### Computed values for crystals of space group Pm-3m that contain tellurium: bulk modulus, volume per atom and density

Calculations with PBEsol, performed in VASP, provide the bulk modulus, volume per atom and density of 13 crystals of space group Pm-3m that contain tellurium, which are shown in the table.

| crystal | bulk modulus (GPa) | volume per atom (Å³) | density (g/cm³) |
|---|---|---|---|
| TeSe7 | 77.63 | 22.869 | 6.2 |
| Al4TeS3 | 73.64 | 19.084 | 3.6 |
| Sr4TeO3 | 57.49 | 23.219 | 4.7 |
| Mg4Te3S | 54.74 | 23.865 | 4.5 |
| Ge3SnTe4 | 54.23 | 27.104 | 6.5 |
| CaSn3Te4 | 46.65 | 31.243 | 6.0 |
| Sr4TeS3 | 46.63 | 29.298 | 4.1 |
| BaPb3Te4 | 40.76 | 35.700 | 7.4 |
| Sr4Te3O | 39.14 | 32.634 | 4.8 |
| Sr4Te3S | 38.36 | 34.033 | 4.7 |
| Sr4Te3Se | 37.46 | 34.717 | 4.9 |
| Ba3PbTe4 | 34.05 | 39.968 | 5.9 |
| Ba3GeTe4 | 33.88 | 39.177 | 5.3 |

The bulk modulus ranges from 33.88 GPa for Ba3GeTe4 to 77.63 GPa for TeSe7. The volume per atom and the bulk modulus tend to move in opposite directions: most crystals with a larger volume per atom have a lower bulk modulus. A case that does not fit is that of BaPb3Te4 and Sr4Te3S. The volume per atom is 35.700 Å³ for BaPb3Te4 and 34.033 Å³ for Sr4Te3S, and the bulk modulus is 40.76 GPa and 38.36 GPa, so the crystal with the larger volume per atom here has the higher bulk modulus. The 3 crystals that contain barium have a mean bulk modulus of 36.23 GPa, compared with 52.60 GPa for the others. The bulk modulus decreases steadily along the series Sr4Te3O 39.14 GPa, Sr4Te3S 38.36 GPa, Sr4Te3Se 37.46 GPa, in which one element is replaced by the next one down its group.